## Density, maximum zone-centre phonon frequency without LO shift and volume per atom of crystals that contain silicon

The table lists the density, maximum zone-centre phonon frequency without LO shift and volume per atom of 15 crystals that contain silicon, calculated with rigid-ion Morse in LAMMPS.

```
crystal,structure,density (g/cm³),"max. phonon at Γ, no LO shift (cm⁻¹)",volume per atom (Å³)
Si3Sn2O10,Imm2,1.9,988.8,27.575
ZrSiSn2O8,P3m1,2.5,1074.3,26.506
SnSiO4,Ima2,2.3,998.8,25.147
TiSiO4,P6_3mc,1.9,1058.0,20.011
MgSi2SnO7,C2,4.1,1002.4,11.543
Zr2SiSnO8,Imm2,5.5,1008.2,11.540
Mg4SiSnO8,C2/m,4.1,823.8,10.881
ZrSiO4,Cmmm,4.8,977.9,10.516
Ca2SiGeO6,Fm-3m,4.6,999.9,10.080
SiGe2SnO8,Pm,6.0,957.0,9.728
Sc2Si2O7,Fd-3m,4.0,934.7,9.690
Si2GeSnO8,Pm,5.5,968.6,9.459
Si2GeSnO8,Cmmm,5.5,973.9,9.453
TiSiO4,Cmmm,4.1,953.2,9.369
MgSiO3,Imm2,3.6,954.1,9.143
```

The volume per atom ranges from 9.143 Å³ for MgSiO3 to 27.575 Å³ for Si3Sn2O10. A larger volume per atom tends to come with a higher maximum zone-centre phonon frequency without LO shift. Compare Mg4SiSnO8 and Si2GeSnO8 (Cmmm). With 10.881 Å³, the volume per atom of Mg4SiSnO8 is larger than the 9.453 Å³ of Si2GeSnO8 (Cmmm), yet its maximum zone-centre phonon frequency without LO shift, 823.8 cm⁻¹, is lower than 973.9 cm⁻¹. The tendency likewise fails for Si3Sn2O10 and Zr2SiSnO8. With 27.575 Å³ against 11.540 Å³, Si3Sn2O10 has the larger volume per atom, while its maximum zone-centre phonon frequency without LO shift (988.8 cm⁻¹) is lower than that of Zr2SiSnO8 (1008.2 cm⁻¹).